Using r2SCAN in the unnamed plane-wave code, I worked out the bulk modulus, maximum zone-centre phonon frequency without LO shift and transverse speed of sound for 20 crystals of space group Amm2, and these calculated values make up the table below.

| crystal | bulk modulus (GPa) | max. phonon at Γ, no LO shift (cm⁻¹) | transverse speed of sound (km/s) |
|---|---|---|---|
| ScTaPb2O6 | 117 | 750 | 2.46 |
| Mg2ZnCdO4 | 115 | 604 | 2.56 |
| MgZnSn4O10 | 156 | 753 | 3.28 |
| Ti3SiN2 | 159 | 675 | 2.90 |
| Ga4SbAsP2 | 72 | 348 | 3.11 |
| ZrTi3N2 | 205 | 604 | 4.62 |
| Ta2MoCN2 | 321 | 763 | 3.94 |
| In4SbAsP2 | 57 | 300 | 2.33 |
| Ta2NbCN2 | 306 | 763 | 3.88 |
| Ga3InSb4 | 49 | 212 | 2.31 |
| Sr2ZrTiO6 | 143 | 775 | 3.75 |
| AlInBi2 | 42 | 169 | 1.67 |
| ScVPb2O6 | 83 | 839 | 2.24 |
| CdHg3SeS3 | 56 | 278 | 1.45 |
| WMoO6 | 130 | 985 | 3.29 |
| MgZr4ZnO10 | 157 | 718 | 3.49 |
| HfTi3N2 | 211 | 614 | 3.94 |
| Al4AsP3 | 87 | 431 | 4.29 |
| Al4As3P | 79 | 405 | 3.71 |
| MgZnSi4O10 | 196 | 920 | 4.81 |

Crystals whose transverse speed of sound is higher mostly turn out to have a higher bulk modulus as well. Al4AsP3 and Ti3SiN2 are a case where the tendency fails, since Al4AsP3 has the higher transverse speed of sound (4.29 km/s compared with 2.90 km/s) but a bulk modulus that is lower (87 GPa compared with 159 GPa). Averaged over the 3 crystals that contain indium, the transverse speed of sound is 2.10 km/s, compared with 3.40 km/s for the rest. MgZnSi4O10 comes out with the highest transverse speed of sound in the table, 4.81 km/s, whilst CdHg3SeS3 has the lowest transverse speed of sound, 1.45 km/s.